### Comparison of crystals of space group Pm-3m that contain oxygen by Poisson's ratio, band gap, volume per atom and Grüneisen parameter

The Poisson's ratio, band gap, volume per atom and Grüneisen parameter of 7 crystals of space group Pm-3m that contain oxygen follow, all computed in VASP with PBEsol.

```
crystal  Poisson's ratio  band gap (eV)  volume per atom (Å³)  Grüneisen parameter at 300 K
TaO                 0.24          0.000                  12.3                          1.53
SrCd3O4             0.31          0.000                  14.0                          2.33
Sr3SnO              0.18          0.000                  26.5                          1.50
Sc3AlO              0.24          0.000                  16.4                          1.49
Sc3GaO              0.23          0.000                  16.0                          1.56
Sc3InO              0.23          0.000                  17.0                          1.60
Ca3CdO4             0.25          1.165                  13.4                          1.69
```

The highest Poisson's ratio belongs to SrCd3O4 (0.31), the lowest to Sr3SnO (0.18). Sorting by Poisson's ratio roughly reverses the order by volume per atom: the higher the Poisson's ratio, the smaller the volume per atom, on the whole. Exceptions exist, among them SrCd3O4 and TaO. The Poisson's ratio of SrCd3O4 is higher (0.31 versus 0.24), while its volume per atom is larger (14.0 Å³ versus 12.3 Å³). As a rule, PBEsol gives band gaps that are smaller than measured ones.